The table lists the net spin moments per atom of 9 crystals that contain tellurium, calculated with TPSS in VASP 6.6.1. Before these calculations, the structures had been relaxed with PBE. Unlike the other columns, the mean atomic mass comes from the formula alone and was not calculated.

| crystal | net moment per atom (μB) | mean atomic mass (u) |
|---|---|---|
| Mn2TeSe (P-6m2) | 0.000 | 79 |
| TaVTe8 (P422) | 0.071 | 125 |
| Mn3TeO6 (R-3) | 1.500 | 39 |
| Mn2TeSe (R3m) | 2.494 | 79 |
| TaVTe5Se3 (P1) | 0.076 | 111 |
| MgMnTe2 (P-4m2) | 0.000 | 84 |
| TaVTe4Se4 (P2) | 0.066 | 106 |
| TaVTeSe7 (P1) | 0.071 | 91 |
| Eu2TeS (P4/mmm) | 3.494 | 116 |

If we take only the 4 crystals that contain vanadium, the mean net spin moment per atom is 0.071 μB. The crystals outside this group give a mean of 1.498 μB. No clear connection between the net spin moment per atom and the mean atomic mass can be read from this table.